Below are the calculated minimum optical phonon frequency and formation energy of 15 crystals that contain titanium. All values come from MACE-MPA-0 calculations in MACE.

```
crystal                    min. optical phonon at Γ (cm⁻¹)  formation energy (eV/atom)
Ba3HfTi2O9 (Cmmm)                                   −283.8                       −3.31
TiSnO3 (cubic perovskite)                           −196.0                       −2.34
LaTiAlSnO6 (F-43m)                                  −129.8                       −2.89
LaYTi2O6 (I-42m)                                    −122.9                       −3.32
SrHfTiPbO6 (F-43m)                                  −122.5                       −3.00
Ba3Ti2TaO9 (P4/mmm)                                  −70.3                       −3.19
TiNbSe4 (P-4m2)                                       10.8                       −0.58
HfTi2Pb3O9 (P4mm)                                     13.9                       −2.54
LaTiSe2N (I2_12_12_1)                                 44.8                       −1.45
Ba2TiPbO6 (Fm-3m)                                     47.3                       −2.52
Ti2In (P6_3/mmc)                                      50.4                       −0.14
ZrHfTi2Se8 (Pm)                                       56.2                       −1.09
TiTaMo2 (Cmm2)                                        77.0                       −0.06
HfTi3VN5 (Cm)                                        121.6                       −1.64
Hf3TiC4 (Pm-3m)                                      145.4                       −0.95
```

The formation energy and the minimum optical phonon frequency tend to rise together: a higher formation energy usually comes with a higher minimum optical phonon frequency. TiSnO3 and Ba3Ti2TaO9 run against this tendency. The formation energy is −2.34 eV/atom for TiSnO3 and −3.19 eV/atom for Ba3Ti2TaO9, but the minimum optical phonon frequency of TiSnO3, −196.0 cm⁻¹, is lower than that of Ba3Ti2TaO9, −70.3 cm⁻¹. A mean formation energy of −2.89 eV/atom is found for the 8 crystals that contain oxygen, against −0.84 eV/atom for the remaining ones. The phonon frequencies below follow the usual convention of giving imaginary values as negative numbers. Any such value means the structure is not stable in its present form.